All values in the table below are results of calculations with PET-OMAD-S in UPET 0.3.1. They give the elastic constant C44, shear modulus and elastic constant C13 of 8 crystals of space group P-3m1.

\begin{tabular}{lrrr}
\hline
crystal & C44 (GPa) & shear modulus (GPa) & C13 (GPa) \\
\hline
LaGa2N3 & 56.9 & 90 & -9.3 \\
Nb4W5 & 78.4 & 75 & 174.8 \\
CaAl2Si2 & 35.7 & 35 & 35.0 \\
Cd6SeS5 & 38.1 & 34 & 55.6 \\
Si2Sn & 29.3 & 33 & 37.1 \\
InCu2Au & 41.8 & 24 & 99.8 \\
Cu3Pt2 & 4.3 & 21 & 103.2 \\
CaCd2Sb2 & 12.1 & 18 & 24.1 \\
\hline
\end{tabular}

Of all crystals listed, LaGa2N3 has the highest shear modulus (90 GPa) and CaCd2Sb2 the lowest (18 GPa). A higher elastic constant C44 goes, as a rule, with a higher shear modulus. The tendency does not hold for InCu2Au and CaAl2Si2. With an elastic constant C44 of 41.8 GPa, InCu2Au exceeds CaAl2Si2 (35.7 GPa), but the shear modulus of InCu2Au, 24 GPa, is lower than that of CaAl2Si2, 35 GPa.